### Table of net spin moment per atom and formation energy for crystals that contain copper

Table 1 lists the net spin moment per atom and formation energy of 9 crystals that contain copper. I calculated all values with PBE+U in VASP.

```
crystal              net moment per atom (μB)  formation energy (eV/atom)
MgVCuF6 (P-31c)                          0.22                      -2.913
V3CuP4O16 (Pm)                           0.25                      -2.503
MnCuOF3 (P2_1)                           0.00                      -2.079
RbGd2CuS4 (Cmcm)                         0.00                      -1.882
Mn2Cu5O6 (P-31m)                         0.54                      -1.195
Gd3In2Cu5Se8 (Cm)                        1.17                      -1.087
FeCu6O4 (P4_2/nmc)                       0.36                      -0.632
GdAl2Cu (R-3m)                           1.90                      -0.442
CaGd2Tl2Cu13 (R-3m)                      0.83                      -0.119
```

I find a mean net spin moment per atom of 0.97 μB for the 4 crystals that contain gadolinium, and of 0.27 μB for the rest. As a rule, though not without exception, a crystal with a larger net spin moment per atom also has a higher formation energy here. I find a departure from this tendency in V3CuP4O16 and RbGd2CuS4. The net spin moment per atom is 0.25 μB for V3CuP4O16 and 0.00 μB for RbGd2CuS4, so it is larger for V3CuP4O16, yet the formation energy of V3CuP4O16, -2.503 eV/atom, is lower than the -1.882 eV/atom of RbGd2CuS4.